## Calculated values for zirconium-doped crystals: distance to the site's neighbours, substitution energy and density of states near the Fermi level

Each of the 12 zirconium-doped crystals in the table has been treated with PBEsol in VASP, and the distance to the site's neighbours, substitution energy and density of states near the Fermi level given there are the results of these calculations.

| crystal | crystal structure | defect | mean distance to neighbours (Å) | substitution energy (eV) | DOS within 0.4 eV of the Fermi level (states/eV per atom) |
|---|---|---|---|---|---|
| ScN | rock salt | Zr-doped, cell of 32 atoms | 2.2237 | -0.46 | 0.069 |
| Hf2NbCN2 | P3m1 | Zr-doped, cell of 24 atoms | 2.2609 | 0.08 | 0.293 |
| HfTiCO | R3m | Zr-doped, cell of 28 atoms | 2.2689 | 0.00 | 0.351 |
| TaNbC2 | R-3m | Zr-doped, cell of 32 atoms | 2.2699 | -0.69 | 0.334 |
| HfTaNb2C4 | P4/mmm | Zr-doped, cell of 32 atoms | 2.2901 | -0.64 | 0.308 |
| TaC | NiAs type | Zr-doped, cell of 36 atoms | 2.3235 | -0.07 | 0.408 |
| Ti3PtSi4 | Pm | Zr-doped, cell of 32 atoms | 2.6622 | 0.00 | 0.601 |
| TiSi | Cmmm | Zr-doped, +1.2% biaxial strain in the (100) plane, cell of 32 atoms | 2.8092 | 0.14 | 0.593 |
| TaNbCr4 | F-43m | Zr-doped, cell of 24 atoms | 2.9038 | 0.23 | 1.034 |
| YIr2 | cubic Laves | Zr-doped, cell of 24 atoms | 3.1050 | 0.40 | 0.745 |
| YIr2Si2 | P4/nmm | Zr-doped, cell of 30 atoms | 3.1300 | 0.66 | 0.455 |
| ScHf5 | P-62m | Zr-doped, cell of 36 atoms | 3.1379 | 0.04 | 0.837 |

- Broadly speaking, density of states near the Fermi level and distance to the site's neighbours move together: the crystals whose density of states near the Fermi level is higher mostly show a larger distance to the site's neighbours.
- A comparison of Zr-doped HfTiCO with Zr-doped HfTaNb2C4 runs the other way. With 0.351 states/eV per atom against 0.308 states/eV per atom, the density of states near the Fermi level of Zr-doped HfTiCO is higher, while its distance to the site's neighbours, 2.2689 Å against 2.2901 Å, is smaller.
- Taken together, the 5 crystals that contain carbon reach a mean density of states near the Fermi level of 0.339 states/eV per atom. For the remaining crystals the mean is 0.619 states/eV per atom.
- The highest density of states near the Fermi level in the table, 1.034 states/eV per atom, belongs to Zr-doped TaNbCr4, whereas Zr-doped ScN has the lowest, 0.069 states/eV per atom.